The values of electron–phonon coupling constant, longitudinal speed of sound, electron mean free path at 300 K and product of resistivity and mean free path in the table come from PBEsol calculations in the unnamed plane-wave code on 15 crystals of space group Pm-3m.

```
crystal  electron–phonon coupling λ  longitudinal speed of sound (km/s)  electron mean free path at 300 K (nm)  resistivity × mean free path (×10⁻¹⁶ Ω m²)
Sc3AlO                          0.3                                7.53                                      5                                      13.314
Ti3CdC                          0.3                                7.09                                      4                                      14.084
Sc3ZnO                          0.2                                7.00                                     10                                      19.661
Sc3GaO                          0.3                                6.83                                      6                                      13.966
Y3AlO                           0.4                                5.75                                      6                                      14.541
Mg3InC                          0.3                                5.69                                     13                                      12.812
Y3MgO                           0.3                                5.49                                      7                                      17.808
Y3ScO                           0.8                                4.78                                      3                                      12.744
La3AlN                          0.4                                4.69                                      6                                      17.800
Hf4O                            0.4                                4.38                                      6                                      10.546
La3MgO                          0.4                                4.25                                      6                                      12.315
La3ScN                          0.7                                4.22                                      3                                      10.843
La3ScO                          0.4                                4.14                                      5                                      12.974
La3YO                           0.6                                3.94                                      5                                      13.684
Ba3MgO                          0.7                                3.22                                      3                                      18.397
```

Where the electron–phonon coupling constant is larger, the longitudinal speed of sound is usually lower. An exception is Y3ScO, whose electron–phonon coupling constant of 0.8 is larger than that of La3ScO (0.4), while its longitudinal speed of sound, 4.78 km/s, is higher than that of La3ScO, 4.14 km/s. The mean longitudinal speed of sound reaches 4.25 km/s among the 5 crystals that contain lanthanum and 5.78 km/s among the rest.